Calculated change in volume per atom, density of states near the Fermi level and distance to the site's neighbours, germanium-doped crystals

This table holds change in volume per atom, density of states near the Fermi level and distance to the site's neighbours of 6 germanium-doped crystals. None of it is measured. I calculated everything with r2SCAN+D3(BJ)-ATM in the unnamed code.

| crystal | crystal structure | defect | change in volume (%) | DOS within 0.4 eV of the Fermi level (states/eV per atom) | mean distance to neighbours (Å) |
|---|---|---|---|---|---|
| SrCuP | P6_3/mmc | Ge-doped, cell of 24 atoms | 1.54 | 0.1 | 2.4153 |
| In3AsPN | P3m1 | Ge-doped, cell of 54 atoms | -0.10 | 0.1 | 2.5625 |
| Zr5Ga2C3 | R-3m | Ge-doped, cell of 30 atoms | -0.48 | 0.3 | 3.1355 |
| PdPtSi2 | P2_1/m | Ge-doped, −3% biaxial strain in the (010) plane, cell of 32 atoms | 0.41 | 0.2 | 2.6249 |
| SrGa2Au2 | Cmme | Ge-doped, cell of 30 atoms | -0.01 | 0.4 | 2.6176 |
| RuO2 | P4_2/mnm | Ge-doped, cell of 24 atoms | -1.06 | 0.6 | 1.9105 |

I find no clear relation between the distance to the site's neighbours and the change in volume per atom in this table. The distance to the site's neighbours ranges from 1.9105 Å for Ge-doped RuO2 to 3.1355 Å for Ge-doped Zr5Ga2C3.